The table lists elastic constant C13, formation energy and lattice parameter a for 6 crystals of space group I-42m that contain oxygen, calculated with r2SCAN+rVV10 in the unnamed plane-wave code.

| crystal | C13 (GPa) | formation energy (eV/atom) | a (Å) |
|---|---|---|---|
| MgBe3O4 | 155.9 | −2.886 | 4.03 |
| Be3CdO4 | 150.3 | −2.355 | 4.22 |
| ZnBe3O4 | 158.3 | −2.604 | 4.01 |
| CaBe3O4 | 144.6 | −2.777 | 4.43 |
| Be3CoO4 | 160.4 | −2.445 | 4.02 |
| Be3HgO4 | 144.1 | −2.083 | 4.25 |

For the elastic constant C13, the two ends of the table are Be3HgO4 at 144.1 GPa and Be3CoO4 at 160.4 GPa. Crystals with a higher elastic constant C13 mostly have a smaller lattice parameter a. An exception appears with CaBe3O4 (elastic constant C13 144.6 GPa, lattice parameter a 4.43 Å) and Be3HgO4 (elastic constant C13 144.1 GPa, lattice parameter a 4.25 Å): the crystal with the higher elastic constant C13, CaBe3O4, has the larger lattice parameter a.